Listed here are 6 crystals of space group Imm2 that contain bromine with their formation energy and minimum direct gap, calculated at the PBEsol level using GPAW.

| crystal | formation energy (eV/atom) | minimum direct gap (eV) |
|---|---|---|
| CsRbPdBr5F | -1.30 | 0.711 |
| Cs2SnI4Br2 | -1.24 | 0.211 |
| CsRbIn2BrCl5 | -1.46 | 1.658 |
| CsRbTl2BrCl5 | -1.33 | 1.333 |
| CsRbAl2BrCl5 | -1.53 | 2.027 |
| CsRbPdBr5Cl | -1.18 | 0.538 |

Crystals with a larger minimum direct gap mostly have a lower formation energy. Compared with Cs2SnI4Br2, CsRbPdBr5Cl has a larger minimum direct gap, 0.538 eV against 0.211 eV. Its formation energy, however, is higher: -1.18 eV/atom for CsRbPdBr5Cl and -1.24 eV/atom for Cs2SnI4Br2. Of the crystals in the table, CsRbAl2BrCl5 has the largest minimum direct gap (2.027 eV) and Cs2SnI4Br2 the smallest (0.211 eV).